# Distance to the site's neighbours, change in volume per atom and maximum gap near the Fermi level of point defects in crystals that contain silicon

The following table holds calculated values. It gives the distance to the site's neighbours, change in volume per atom and maximum gap near the Fermi level for 7 point defects in crystals that contain silicon. The calculations used PBE in Quantum ESPRESSO.

```
crystal,crystal structure,defect,mean distance to neighbours (Å),change in volume (%),max. gap near the Fermi level (eV)
NaLiSi2Ge2N6,Cm,16.7% C,1.8789,2.59,2.2
SiGe3O8,P2/m,6.25% N,1.8919,0.92,0.8
SiC,Imm2,"P-doped, +2.25% biaxial strain in the (110) plane, cell of 32 atoms",2.2023,1.33,0.7
Si11Ge,P-4m2,4.55% B,2.0818,-3.77,0.4
MgSiO3,Imm2,"Al-doped, cell of 30 atoms",1.8946,1.76,4.4
Si5SnC6,P3m1,16.7% N,1.8973,-0.80,0.6
Si7Ge5,P3m1,"Ga-doped, cell of 36 atoms",2.4353,0.41,0.4
```

- In most cases, the crystal with the larger maximum gap near the Fermi level has the smaller distance to the site's neighbours.
- Compare P-doped SiC with Si11Ge with 4.55% B. The maximum gap near the Fermi level is larger for P-doped SiC (0.7 eV against 0.4 eV). The distance to the site's neighbours is larger for P-doped SiC (2.2023 Å against 2.0818 Å). This runs against the tendency.
- Among these crystals, the distance to the site's neighbours is largest for Ga-doped Si7Ge5 (2.4353 Å). It is smallest for NaLiSi2Ge2N6 with 16.7% C (1.8789 Å).